# Table of crystals of space group Pm-3m that contain sulfur with their computed mean nearest-neighbour distance and density

For 11 crystals of space group Pm-3m that contain sulfur we calculated the mean nearest-neighbour distance and density with PET-MAD-S 1.6 in UPET, and the table collects the results. Unlike the other columns, the mean atomic mass is fixed by the formula alone.

| crystal | mean nearest-neighbour distance (Å) | mean atomic mass (u) | density (g/cm³) |
|---|---|---|---|
| Li8S3O | 2.24 | 13.97 | 1.7 |
| S | 2.57 | 32.06 | 3.1 |
| CaMg3S4 | 2.67 | 30.15 | 2.6 |
| Ca4S3O | 2.77 | 34.06 | 2.7 |
| Na3SI | 2.86 | 45.59 | 2.6 |
| In4Se3S | 2.91 | 91.03 | 6.2 |
| Sn4Se3S | 2.99 | 92.98 | 5.8 |
| Pb4TeS3 | 3.07 | 131.57 | 7.5 |
| BaSr3S4 | 3.08 | 66.05 | 3.8 |
| Ba3SrS4 | 3.17 | 78.48 | 4.1 |
| Pb4Te3S | 3.21 | 155.46 | 7.8 |

Roughly speaking, the crystals that have the larger mean nearest-neighbour distance are also the ones with the higher mean atomic mass, though there are exceptions. Not every pair fits. For BaSr3S4 the mean nearest-neighbour distance is 3.08 Å and for In4Se3S it is 2.91 Å, so BaSr3S4 is ahead there. Its mean atomic mass, however, is lower: 66.05 u for BaSr3S4, 91.03 u for In4Se3S. The same thing happens with Ba3SrS4 and Sn4Se3S. Ba3SrS4 has a larger mean nearest-neighbour distance than Sn4Se3S (3.17 Å versus 2.99 Å), and still its mean atomic mass is lower, 78.48 u compared with 92.98 u. Pb4TeS3 and BaSr3S4 have nearly the same mean nearest-neighbour distance, 3.07 Å and 3.08 Å, but their mean atomic mass differs clearly: 131.57 u against 66.05 u.